### Crystals that contain copper compared by Fermi velocity, mean nearest-neighbour distance, density of states near the Fermi level and density

Here we have 8 crystals that contain copper, and for each one the Fermi velocity, mean nearest-neighbour distance, density of states near the Fermi level and density were calculated with BLYP, using SIESTA 5.4.2.

| crystal | structure | mean Fermi velocity (×10⁵ m/s) | mean nearest-neighbour distance (Å) | DOS within 0.2 eV of the Fermi level (states/eV per atom) | density (g/cm³) |
|---|---|---|---|---|---|
| Ti3Cu | Cu3Au type | 1.68 | 2.84 | 1.7 | 5.3 |
| Co3Cu | C2/m | 2.72 | 2.50 | 1.1 | 8.6 |
| CoCu | NiAs type | 3.29 | 2.52 | 1.0 | 8.6 |
| TiAlCuIr | F-43m | 2.71 | 2.68 | 0.9 | 9.3 |
| TiAl2Cu | R3m | 3.07 | 2.73 | 0.6 | 4.3 |
| YCu | CsCl type | 5.71 | 3.02 | 0.6 | 5.9 |
| TiAlNiCu | F-43m | 3.10 | 2.61 | 0.5 | 6.0 |
| ZnCu | Pmma | 12.12 | 2.59 | 0.3 | 8.0 |

If you run down the column, TiAlCuIr has the highest density at 9.3 g/cm³, and TiAl2Cu has the lowest at 4.3 g/cm³. On the whole, the higher the density, the smaller the mean nearest-neighbour distance, as a rule rather than without fail. An exception is TiAlCuIr: its density is higher than that of ZnCu (9.3 g/cm³ against 8.0 g/cm³), yet its mean nearest-neighbour distance is larger (2.68 Å against 2.59 Å).